## Density, volume per atom and formation energy for a set of crystals of two elements

Using MACE 0.3.16 with MACE-MPA-0, the density, volume per atom and formation energy were calculated for 9 crystals of two elements, and the table below gives the values. Unlike the other columns, the mean atomic mass is not calculated but follows directly from the formula.

```
crystal     structure  density (g/cm³)  volume per atom (Å³)  mean atomic mass (u)  formation energy (eV/atom)
Ga2Cu    antifluorite              6.7                 16.72                  67.7                       −0.11
NbCu             R-3m              8.3                 15.71                  78.2                        0.25
Co2Ru3          P-3m1             10.1                 13.80                  84.2                        0.55
V3Au            Pm-3n              9.9                 14.61                  87.4                       −0.04
GaRu3        P6_3/mmc             11.0                 14.10                  93.2                        0.02
ZrIn           P4/nmm              7.4                 23.18                 103.0                       −0.14
WMo            P4/mmm             14.7                 15.85                 139.9                        0.00
In3Pt2          P-3m1             11.8                 20.66                 146.9                       −0.49
Ta3Sn           Pm-3n             14.8                 18.59                 165.4                       −0.07
```

- Among these crystals, the largest volume per atom belongs to ZrIn (23.18 Å³) and the smallest volume per atom to Co2Ru3 (13.80 Å³).
- On the whole, a higher formation energy goes with a smaller volume per atom in this table.
- Compared with V3Au, NbCu has the higher formation energy (0.25 eV/atom against −0.04 eV/atom). Even so, its volume per atom is larger: 15.71 Å³ against 14.61 Å³.